**Calculated Young's modulus, transverse speed of sound and minimum optical phonon frequency of crystals of space group Pmm2**

Calculated values of Young's modulus, transverse speed of sound and minimum optical phonon frequency are tabulated for 11 crystals of space group Pmm2. The method is PET-MAD-S 1.6 and the program UPET.

\begin{tabular}{lrrr}
\hline
crystal & Young's modulus (GPa) & transverse speed of sound (km/s) & min. optical phonon at Γ (cm⁻¹) \\
\hline
TaNb2VN4 & 529.94 & 4.809 & 175.98 \\
VWC2 & 535.64 & 4.580 & 227.39 \\
AlGaPN & 179.17 & 4.274 & 162.43 \\
MgGeCS & 120.22 & 3.672 & 146.00 \\
WMoSiN & 306.73 & 3.362 & 159.30 \\
PtIrW2 & 373.98 & 2.659 & 80.18 \\
ZnCdSeS & 60.09 & 2.120 & 62.84 \\
AlCuAg2 & 99.02 & 2.089 & 82.29 \\
AlInBiAs & 64.40 & 2.063 & 51.93 \\
CdHg3Te3S & 34.61 & 1.335 & 21.08 \\
Hg4SeS3 & 34.94 & 1.295 & 20.81 \\
\hline
\end{tabular}

The transverse speed of sound and the minimum optical phonon frequency tend to rise together. Compare TaNb2VN4 with VWC2: the transverse speed of sound is 4.809 km/s and 4.580 km/s respectively, so TaNb2VN4 has the higher transverse speed of sound, yet its minimum optical phonon frequency is lower (175.98 cm⁻¹ against 227.39 cm⁻¹). VWC2 has the highest minimum optical phonon frequency in the table (227.39 cm⁻¹) and Hg4SeS3 the lowest (20.81 cm⁻¹). The 3 crystals that contain nitrogen have a mean minimum optical phonon frequency of 165.90 cm⁻¹. The others average 86.56 cm⁻¹.